**Calculated maximum zone-centre phonon frequency without LO shift, band gap, density and minimum optical phonon frequency of crystals that contain sulfur**

We start with a table of 10 crystals that contain sulfur. Its columns show the maximum zone-centre phonon frequency without LO shift, band gap, density and minimum optical phonon frequency, each calculated with VASP 6.6.1 at the PBEsol level.

| crystal | max. phonon at Γ, no LO shift (cm⁻¹) | band gap (eV) | density (g/cm³) | min. optical phonon at Γ (cm⁻¹) |
|---|---|---|---|---|
| GeSnSeS (R3m) | 205 | 0.16 | 5.504 | 62.7 |
| BeHgS2 (P3m1) | 582 | 0.76 | 5.918 | 58.1 |
| Zn3CdS4 (Pm) | 340 | 1.68 | 4.408 | 47.6 |
| Mg2HgS3 (P3m1) | 364 | 1.05 | 4.068 | 34.2 |
| Cd4Te3S (Pmm2) | 256 | 0.44 | 5.677 | 33.2 |
| CdHg3S4 (P3m1) | 288 | 0.00 | 6.896 | 23.0 |
| Cd2Hg2Te3S (Pm) | 251 | 0.00 | 6.767 | 21.4 |
| Hg2TeS (P-4m2) | 213 | 0.00 | 7.791 | 19.3 |
| AlAgS2 (R3m) | 446 | 1.67 | 4.594 | 12.5 |
| CuInS2 (P6_3/mmc) | 445 | 0.94 | 4.482 | 11.8 |

Splitting the table in two is useful here: the 3 crystals that contain tellurium average 0.15 eV in band gap, and the others average 0.89 eV. In most cases, a crystal whose band gap is larger has a lower density. Compared with GeSnSeS, BeHgS2 has the larger band gap (0.76 eV against 0.16 eV), yet its density of 5.918 g/cm³ is higher than the 5.504 g/cm³ of GeSnSeS. Band gaps calculated with PBEsol are usually smaller than measured ones.